# Computed change in volume per atom, gap between filled and empty levels and distance to the site's neighbours of selected bromine-doped crystals that contain oxygen

This table lists the change in volume per atom, gap between filled and empty levels and distance to the site's neighbours of 15 bromine-doped crystals that contain oxygen, calculated with r2SCAN in VASP.

| crystal | crystal structure | defect | change in volume (%) | gap between filled and empty levels (eV) | mean distance to neighbours (Å) |
|---|---|---|---|---|---|
| Mg3In2SiO8 | Cm | Br-doped, cell of 28 atoms | 12.11 | 0.000 | 2.425 |
| Li3PO4 | Pmn2_1 | Br-doped, cell of 32 atoms | 8.36 | 1.575 | 2.265 |
| TiGa4O8 | C2/m | Br-doped, cell of 26 atoms | 8.17 | 0.000 | 2.474 |
| Ba5Ta4O15 | P-3m1 | Br-doped, cell of 24 atoms | 7.35 | 0.000 | 2.564 |
| PbO2 | P4_2/mnm | Br-doped, cell of 24 atoms | 6.55 | 0.000 | 2.688 |
| NiO | rock salt | Br-doped, cell of 32 atoms | 5.45 | 0.000 | 2.319 |
| CrIn2TeO8 | Cmmm | Br-doped, cell of 24 atoms | 5.35 | 0.051 | 2.321 |
| ZnO | zinc blende | Br-doped, cell of 32 atoms | 5.20 | 0.000 | 2.496 |
| MgO2 | Pa-3 | Br-doped, cell of 48 atoms | 4.36 | 1.998 | 2.200 |
| HfSiO4 | I4_1/amd | Br-doped, cell of 36 atoms | 4.08 | 1.788 | 2.439 |
| NaLaZr2O6 | Imm2 | Br-doped, cell of 30 atoms | 3.61 | 0.000 | 2.616 |
| SiO2 | P6_322 | Br-doped, cell of 36 atoms | 1.52 | 1.454 | 2.458 |
| CaH2CClO3 | C2/m | Br-doped, cell of 32 atoms | 1.43 | 3.890 | 2.199 |
| CdHClO | P6_3mc | Br-doped, cell of 32 atoms | 1.24 | 2.818 | 2.767 |
| YBi2ClO4 | P4/mmm | Br-doped, cell of 32 atoms | 1.09 | 1.804 | 3.613 |

In general, a larger gap between filled and empty levels is accompanied by a smaller change in volume per atom, with some exceptions. The tendency does not hold for Br-doped Li3PO4 and Br-doped ZnO. Although the gap between filled and empty levels of Br-doped Li3PO4 is larger (1.575 eV compared with 0.000 eV), its change in volume per atom, 8.36 %, is larger than that of Br-doped ZnO, 5.20 %.